The table lists the defect formation energy and maximum shift of a host atom of 9 point defects in crystals that contain zinc. All values were calculated with PET-OMat-S in UPET 0.3.1.

| crystal | crystal structure | defect | defect formation energy (eV) | max. shift of a host atom (Å) |
|---|---|---|---|---|
| ZnHg3Te2Se2 | Cm | Te-on-Zn antisite, cell of 32 atoms | 1.82 | 0.57 |
| ZnBeTeSe | Pmm2 | Te interstitial, cell of 33 atoms | 2.55 | 1.47 |
| Zn4Te3S | P-43m | Te-on-Zn antisite, cell of 32 atoms | 2.57 | 0.58 |
| ZnSe | wurtzite | Zn vacancy, +2% biaxial strain in the (0001) plane, cell of 35 atoms | 1.61 | 0.10 |
| ZnGaPS | R3m | P-on-S antisite, cell of 28 atoms | 1.47 | 0.09 |
| Zn5TeSeS3 | Imm2 | Zn vacancy (site 2 of 5), cell of 29 atoms | 1.90 | 0.56 |
| ZnCdSeS | Pmm2 | S vacancy, cell of 31 atoms | 2.62 | 0.69 |
| ZnHg2S3 | P3m1 | Hg interstitial, cell of 25 atoms | 2.11 | 1.59 |
| Zn4SeS3 | P3m1 | S-on-Se antisite, cell of 32 atoms | -0.27 | 0.09 |

For the Te interstitial in ZnBeTeSe and the Te-on-Zn antisite in Zn4Te3S, the defect formation energy is nearly the same, 2.55 eV against 2.57 eV. The maximum shift of a host atom differs clearly, 1.47 Å against 0.58 Å. In most cases, a higher defect formation energy goes with a larger maximum shift of a host atom. The Te-on-Zn antisite in Zn4Te3S does not fit the pattern when set beside the Hg interstitial in ZnHg2S3. Its defect formation energy is higher (2.57 eV against 2.11 eV). Its maximum shift of a host atom is smaller (0.58 Å against 1.59 Å). Each defect is neutral. Its energy is given for atoms exchanged with the pure elements.